# Point defects in crystals that contain selenium: calculated outward shift of the neighbours and defect formation energy

All entries in the table below, the outward shift of the neighbours and defect formation energy of 16 point defects in crystals that contain selenium, are results of calculations with MACE-MPA-0+D3(BJ) performed in MACE.

| crystal | crystal structure | defect | mean outward shift of neighbours (Å) | defect formation energy (eV) |
|---|---|---|---|---|
| SnSe2 | – | Se vacancy, sheet, cell of 35 atoms | 0.234 | 1.31 |
| Hf3SeS5 | P3m1 | Hf vacancy (site 2 of 3), cell of 35 atoms | 0.193 | 8.59 |
| Hf4TeSe7 | Pm | Se vacancy (site 6 of 7), cell of 23 atoms | 0.137 | 3.39 |
| Th2SeN2 | I4/mmm | N vacancy, cell of 24 atoms | 0.112 | 3.52 |
| ZnH4SeN2 | P2_1 | Zn-on-Se antisite, cell of 32 atoms | 0.093 | 3.14 |
| Sn4Se3S5 | Cm | Se vacancy (site 2 of 2), cell of 23 atoms | 0.075 | 1.63 |
| BiSb3Te5Se | Cm | Te-on-Sb antisite (site 2 of 3), cell of 30 atoms | 0.019 | 0.70 |
| MoSeS | P3m1 | Se vacancy (site 3 of 4), cell of 35 atoms | -0.004 | 2.68 |
| Ga4TeSe2S | P3m1 | Ga vacancy (site 2 of 4), cell of 31 atoms | -0.118 | 1.25 |
| Mo2SeS3 | Pmn2_1 | Mo vacancy (next to 3 S and 3 Se), cell of 23 atoms | -0.126 | 4.67 |
| WMoSe4 | P-6m2 | Mo vacancy, −1.6% biaxial strain in the (0001) plane, cell of 23 atoms | -0.138 | 3.79 |
| W2Mo2TeSe7 | P3m1 | Mo vacancy (next to 6 Se), cell of 35 atoms | -0.158 | 3.81 |
| Cd3HgSeS3 | P3m1 | Cd vacancy (next to 4 S), cell of 31 atoms | -0.199 | 2.83 |
| NbGaSe2S2 | Pm | Ga vacancy, cell of 23 atoms | -0.216 | 2.28 |
| Cd3Se2S | Cm | Cd vacancy (site 4 of 6), cell of 35 atoms | -0.265 | 2.19 |
| Ga8Se5S3 | P3m1 | S vacancy (site 1 of 3), cell of 47 atoms | -0.269 | 3.08 |

No clear connection between the outward shift of the neighbours and the defect formation energy emerges from these data. The outward shift of the neighbours spans a range from -0.269 Å for the S vacancy in Ga8Se5S3 to 0.234 Å for the Se vacancy in SnSe2. If we separate out the 3 crystals that contain gallium, their mean outward shift of the neighbours comes to -0.201 Å, while the rest average -0.002 Å. Here the defects carry no charge, and their energies assume that atoms are exchanged with the pure elements.